Calculations with SCAN in VASP 6.6.1 supply the change in volume per atom, distance to the site's neighbours and density of states near the Fermi level of 12 point defects in crystals that contain nitrogen, and the table collects the results.

```
crystal,crystal structure,defect,change in volume (%),mean distance to neighbours (Å),DOS within 0.4 eV of the Fermi level (states/eV per atom)
TaNbN2,P-3m1,25% S,9.6,2.511,0.4
TaMoN2,P-3m1,25% C,1.5,2.199,0.3
Nb2PN,P6_3/mmc,25% Se,2.5,2.783,0.5
Hf2TiC2N,I4mm,"Mo-doped, cell of 30 atoms",-0.9,2.276,0.2
Hf4C3N,R-3m,25% Zr,1.6,2.348,0.1
TiNbCN,P3m1,"W-doped, cell of 36 atoms",0.0,2.146,0.3
TaMo2N3,Pmm2,25% Nb,0.2,2.212,0.4
TaNbCN,P3m1,25% P,5.7,2.357,0.4
NbN,WC type,"Zr-doped, cell of 36 atoms",0.7,2.270,0.2
Ta3W3N4,P4mm,25% O,0.5,2.226,0.3
Zr3HfN4,Cmmm,25% P,13.4,2.521,0.3
Zr4Hf3C2N5,I4mm,20% O,0.0,2.315,0.3
```

The table suggests that the change in volume per atom follows the distance to the site's neighbours in the same direction, so that a larger distance to the site's neighbours generally goes along with a larger change in volume per atom. A counterexample is provided by Zr4Hf3C2N5 with 20% O, whose distance to the site's neighbours of 2.315 Å is larger than the 2.199 Å of TaMoN2 with 25% C, while its change in volume per atom (0.0 %) is nevertheless smaller than the 1.5 % of TaMoN2 with 25% C. Likewise, Mo-doped Hf2TiC2N has a larger distance to the site's neighbours than TaMo2N3 with 25% Nb, at 2.276 Å compared with 2.212 Å, and yet the change in volume per atom of Mo-doped Hf2TiC2N (-0.9 %) is smaller than that of TaMo2N3 with 25% Nb (0.2 %). The two ends of the table in change in volume per atom are Zr3HfN4 with 25% P, with 13.4 %, and Mo-doped Hf2TiC2N, with -0.9 %, the former having the largest change in volume per atom and the latter the smallest change in volume per atom.